# Germanium-doped crystals that contain aluminium and their density of states near the Fermi level, substitution energy and change in volume per atom

We consider 14 germanium-doped crystals that contain aluminium. Their density of states near the Fermi level, substitution energy and change in volume per atom were calculated with VASP at the PBEsol level and are listed below.

```
crystal,crystal structure,defect,DOS within 0.4 eV of the Fermi level (states/eV per atom),substitution energy (eV),change in volume (%)
TaNbAl6,Cmmm,"Ge-doped, cell of 32 atoms",0.2,0.494,-0.19
TaAl5CuMo,P4/mmm,"Ge-doped, cell of 32 atoms",0.3,-0.124,-0.29
Li9Al4,C2/m,"Ge-doped, cell of 26 atoms",0.2,-0.731,-1.68
SrAl2GaAs,P3m1,"Ge-doped, cell of 30 atoms",0.3,-0.536,-0.24
Al3Ni,Pmmm,"Ge-doped, cell of 32 atoms",0.4,0.272,0.26
Sc2AlSi2,P4/mbm,"Ge-doped, cell of 30 atoms",0.4,0.729,0.06
ScAl2,cubic Laves,"Ge-doped, cell of 24 atoms",0.5,-0.184,-0.49
AlNi,CsCl type,"Ge-doped, cell of 32 atoms",0.4,0.876,0.12
Al3Cu2Ir,Cmmm,"Ge-doped, cell of 24 atoms",0.3,1.464,0.70
Al2Pt,antifluorite,"Ge-doped, cell of 24 atoms",0.4,0.621,0.03
Al5Ni2,R-3m,"Ge-doped, cell of 28 atoms",0.4,0.187,0.26
Al4SbP3,R3m,"Ge-doped, cell of 32 atoms",0.1,1.622,0.72
Al4CuRu,R-3m,"Ge-doped, cell of 24 atoms",0.4,-0.031,-0.33
Al4CuPt3,R3,"Ge-doped, cell of 32 atoms",0.2,1.649,0.44
```

In general, a larger change in volume per atom goes together with a higher substitution energy. An exception is Ge-doped Al5Ni2. Its change in volume per atom of 0.26 % exceeds the 0.03 % of Ge-doped Al2Pt, but its substitution energy, 0.187 eV, is lower than that of Ge-doped Al2Pt, 0.621 eV. The change in volume per atom is largest for Ge-doped Al4SbP3, at 0.72 %, and smallest for Ge-doped Li9Al4, at −1.68 %.

All defects considered are neutral. Their energies are given for atoms exchanged with the pure elements.